# Refractive index and formation energy of crystals that contain hafnium from calculation

Calculated refractive index and formation energy of 17 crystals that contain hafnium are collected in the table. All values were obtained with PBEsol in Quantum ESPRESSO.

\begin{tabular}{lrr}
\hline
crystal & long-wavelength refractive index & formation energy (eV/atom) \\
\hline
HfGe5N8 (I-4) & 2.49 & -0.328 \\
Hf3Ge3N8 (R3) & 2.59 & -0.770 \\
Hf3Si3N8 (R3) & 2.57 & -1.293 \\
CaHfN2 (P4/nmm) & 2.58 & -1.532 \\
Hf3N4 (I-43d) & 2.54 & -1.559 \\
HfGeO3 (cubic perovskite) & 2.86 & -2.212 \\
HfSnO4 (P2\_1/c) & 2.15 & -2.652 \\
CaHfO3 (cubic perovskite) & 2.10 & -3.319 \\
HfTiO4 (P2\_1) & 2.48 & -3.349 \\
Zr2HfTiO8 (P-1) & 2.37 & -3.405 \\
Li2HfF6 (P-31m) & 1.52 & -3.490 \\
ZrHfO4 (P2\_1/c) & 2.21 & -3.544 \\
ZrHfO4 (Pmmn) & 2.30 & -3.574 \\
ZrHfO4 (I4\_1/a) & 2.30 & -3.574 \\
HfO2 (P4\_2/nmc) & 2.24 & -3.588 \\
HfO2 (I4\_1/amd) & 2.01 & -3.595 \\
HfO2 (P2\_1/c) & 2.19 & -3.648 \\
\hline
\end{tabular}

Crystals with a higher formation energy tend to have a higher refractive index as well. Compared with ZrHfO4 (Pmmn), CaHfO3 has a higher formation energy (-3.319 eV/atom against -3.574 eV/atom) but a lower refractive index (2.10 against 2.30), contrary to the trend. Li2HfF6 and ZrHfO4 (P2_1/c) are close in formation energy (-3.490 eV/atom versus -3.544 eV/atom) but differ clearly in refractive index (1.52 versus 2.21).